# Density and band gap for crystals that contain oxygen

Calculated values of density and band gap are reported here for 10 crystals that contain oxygen. They were obtained with CP2K 2026.2 at the optB88-vdW level.

| crystal | density (g/cm³) | band gap (eV) |
|---|---|---|
| CdO (zinc blende) | 6.3 | 0.000 |
| Sr2ZrNbO6 (P4/mmm) | 5.4 | 0.000 |
| WO2 (rutile) | 10.8 | 0.000 |
| NaNb4O5F (P4/mmm) | 5.7 | 0.000 |
| RuO2 (rutile) | 6.9 | 0.000 |
| WO3 (Cmcm) | 6.0 | 0.668 |
| MoO3 (Ama2) | 3.9 | 2.104 |
| Hf3SnO8 (Immm) | 8.6 | 2.526 |
| TiO2 (Pbcn) | 4.3 | 2.573 |
| HfO2 (rutile) | 9.3 | 4.012 |

We find no consistent trend linking the density to the band gap among the entries listed. A similar band gap does not imply a similar density: Hf3SnO8 and TiO2 have a band gap of 2.526 eV and 2.573 eV respectively, whereas their densities are 8.6 g/cm³ and 4.3 g/cm³.